## Crystals that contain copper and their density of states near the Fermi level and mean nearest-neighbour distance

The table holds 19 crystals that contain copper. It lists their density of states near the Fermi level and mean nearest-neighbour distance. VASP 6.6.1 was used to compute these with rev-vdW-DF2. Mean atomic mass is taken from the formula. It is not part of the computed results.

```
crystal     structure  mean atomic mass (u)  DOS within 0.2 eV of the Fermi level (states/eV per atom)  mean nearest-neighbour distance (Å)
CuO2         I4_1/amd                    32                                                      1.021                               1.8646
CuO2           rutile                    32                                                      0.974                               1.9082
MgCu3O4          Amm2                    35                                                      0.950                               1.9472
Sc2GaCu        P4/mmm                    56                                                      0.922                               2.8496
Cu2SeCl2         Pmmm                    55                                                      0.789                               2.2532
Cu2TeBr2         Pmmm                    83                                                      0.757                               2.4035
CrCuIN            R3m                    64                                                      0.535                               2.1268
CuO            P4/nmm                    40                                                      0.491                               1.9460
CuGeSn2O4          Cm                    55                                                      0.454                               2.0252
CdCu2PbSe4       P4mm                    95                                                      0.444                               2.5798
InCuSi           I4mm                    69                                                      0.414                               2.6636
GaCuO2         Cmc2_1                    41                                                      0.388                               1.9079
Al3NiCuRu        P4mm                    51                                                      0.378                               2.5367
Al4CuPt        P4/mmm                    61                                                      0.355                               2.5340
CdCu3S4          P4mm                    54                                                      0.338                               2.3516
CdCu2SnO4        P4mm                    53                                                      0.298                               2.0271
InCuAu2          Pmmm                   143                                                      0.297                               2.8679
AlCuTe2          Amm2                    86                                                      0.245                               2.7114
ZrCuGe2O5        P3m1                    42                                                      0.229                               2.0231
```

The largest mean nearest-neighbour distance belongs to InCuAu2, with 2.8679 Å. The smallest belongs to CuO2 (I4_1/amd), with 1.8646 Å. Crystals with a larger mean nearest-neighbour distance mostly have a higher mean atomic mass as well. This is a tendency, not a strict rule. Al3NiCuRu and CrCuIN go against this tendency. Al3NiCuRu has the larger mean nearest-neighbour distance, 2.5367 Å against 2.1268 Å. Yet its mean atomic mass is lower, 51 u against 64 u. The mean nearest-neighbour distance hardly differs between Sc2GaCu and InCuAu2. It is 2.8496 Å and 2.8679 Å. The mean atomic mass is clearly different, at 56 u and 143 u.